Crystals of space group P2/m: Debye temperature, mean nearest-neighbour distance and bulk modulus

Values: Debye temperature, mean nearest-neighbour distance and bulk modulus of 16 crystals of space group P2/m, obtained from SevenNet-l3i5 calculations run in SevenNet 0.13.0. The column of mean atomic mass is taken from the formula alone.

| crystal | mean atomic mass (u) | elastic Debye temperature (K) | mean nearest-neighbour distance (Å) | bulk modulus (GPa) |
|---|---|---|---|---|
| Mn3Co2Pt5 | 125.81 | 306 | 2.632 | 171 |
| TaNb2In | 120.40 | 222 | 2.824 | 157 |
| Ni3AuSn4 | 105.99 | 212 | 2.584 | 104 |
| FeCo2Pt | 92.20 | 363 | 2.589 | 218 |
| Mn3FeSb4 | 88.46 | 255 | 2.666 | 46 |
| NiMo | 77.32 | 309 | 2.621 | 238 |
| ZrHfCN | 73.93 | 524 | 2.294 | 233 |
| FeCo2Pd | 70.03 | 401 | 2.591 | 198 |
| Al2RhRu | 64.49 | 427 | 2.570 | 203 |
| FeCo2Ni | 58.10 | 418 | 2.499 | 157 |
| Hf2TiNbO8 | 52.15 | 491 | 2.038 | 213 |
| Ti6TaWC8 | 46.75 | 702 | 2.173 | 259 |
| Cr2FeCoMo2B4 | 45.39 | 611 | 2.079 | 278 |
| LuScF6 | 41.74 | 396 | 2.156 | 95 |
| AlGaSnO5 | 36.93 | 534 | 1.913 | 150 |
| AlGaCu2O4 | 35.97 | 506 | 1.896 | 158 |

The Debye temperature ranges from 212 K for Ni3AuSn4 to 702 K for Ti6TaWC8. Broadly, Debye temperature and mean nearest-neighbour distance run opposite, so a higher Debye temperature usually means a smaller mean nearest-neighbour distance. The trend fails for Ti6TaWC8 against AlGaCu2O4. With the higher Debye temperature (702 K against 506 K), Ti6TaWC8 has the larger mean nearest-neighbour distance (2.173 Å against 1.896 Å). The same holds for Mn3Co2Pt5 relative to Ni3AuSn4: with 306 K against 212 K, Mn3Co2Pt5 has the higher Debye temperature, and its mean nearest-neighbour distance is nevertheless larger, at 2.632 Å against 2.584 Å. Averaged over the 3 crystals that contain nickel, the Debye temperature is 313 K, against 441 K for the remainder.